# Crystals of two elements: density and volume per atom

This table contains 12 crystals of two elements. Their density and volume per atom were not taken from experiment but calculated with PBE in VASP. No calculation is required for the mean atomic mass, which is fixed by the formula.

```
crystal    structure  density (g/cm³)  volume per atom (Å³)  mean atomic mass (u)
AlCd2    cubic Laves              6.0                  23.1                    84
CuP          WC type              5.2                  15.0                    47
TiTa          P4/nmm             10.7                  17.8                   114
AlH        NiAs type              2.4                   9.6                    14
FeCo4           I4/m              8.8                  11.1                    58
GaSb            P3m1              5.3                  30.0                    96
CdF3            Pmmn              4.5                  15.7                    42
Al5As             C2              3.4                  17.2                    35
Ta4Ag          Pm-3m             12.2                  22.6                   166
Bi3H2           R-3m              9.5                  22.0                   126
SiO2          Cmc2_1              4.0                   8.3                    20
RbBr3         I4/mmm              3.4                  39.8                    81
```

For most crystals in the table, a higher mean atomic mass is accompanied by a larger volume per atom. An exception to this tendency is Bi3H2: its mean atomic mass is higher than that of RbBr3 (126 u against 81 u), yet its volume per atom is smaller (22.0 Å³ against 39.8 Å³). Of all entries, RbBr3 has the largest volume per atom, at 39.8 Å³, and SiO2 the smallest, at 8.3 Å³. Volumes from PBE are usually slightly larger than measured ones, which makes the densities slightly too low.